**Results for films with (001) faces: electron affinity, ionisation energy and minimum direct gap**

For 17 films with (001) faces, the electron affinity, ionisation energy and minimum direct gap come from calculations with r2SCAN in VASP. The table collects them. All structures come from an earlier relaxation with PBE.

| crystal | crystal structure | film | electron affinity (eV) | ionisation energy (eV) | minimum direct gap (eV) |
|---|---|---|---|---|---|
| SrO(001) | rock salt | 7.8 Å | 0.92 | 3.74 | 2.8 |
| HfSi2O6(001) | – | 8 Å, Hf at the surface | 1.25 | 2.71 | 1.5 |
| Li2HIO(001) | Pnma | 9.9 Å | 1.65 | 6.02 | 4.4 |
| YN(001) | rock salt | 14.7 Å | 2.76 | 3.35 | 0.6 |
| LaNbO4(001) | I4_1/a | 11.7 Å | 2.91 | 7.20 | 4.4 |
| KSbS2(001) | C2/c | 11.9 Å | 3.28 | 4.96 | 1.7 |
| MgO(001) | Pm-3n | 6.6 Å | 3.50 | 4.30 | 0.8 |
| SnSe(001) | rock salt | 12.1 Å | 3.57 | 4.28 | 0.7 |
| Si2Ge(001) | C2/c | 16.2 Å, H-capped | 3.73 | 4.56 | 1.0 |
| MgTi2O5(001) | Cmcm | 15.2 Å | 3.86 | 6.41 | 2.9 |
| Si5Se2O8(001) | – | 9 Å, Se at the surface | 3.93 | 6.77 | 2.9 |
| SiGeO4(001) | P2/c | 4.7 Å | 4.05 | 8.33 | 4.3 |
| AgCl(001) | rock salt | 8.4 Å | 4.13 | 5.78 | 3.0 |
| MgGeO3(001) | C2/m | 11.9 Å | 4.37 | 7.52 | 3.2 |
| Al4GeO8(001) | C2/m | 15.2 Å | 4.45 | 6.92 | 2.5 |
| TiWO4(001) | P2_1/c | 9.9 Å | 4.66 | 5.07 | 0.8 |
| Ti3Se2O4(001) | – | 7 Å, Se at the surface | 5.61 | 6.43 | 0.8 |

The mean minimum direct gap is 2.6 eV for the 12 crystals that contain oxygen, and 1.4 eV for the others. Crystals with a larger minimum direct gap mostly have a higher ionisation energy as well. An exception to the trend: SrO(001) has a larger minimum direct gap than Ti3Se2O4(001) (2.8 eV against 0.8 eV), but a lower ionisation energy (3.74 eV against 6.43 eV).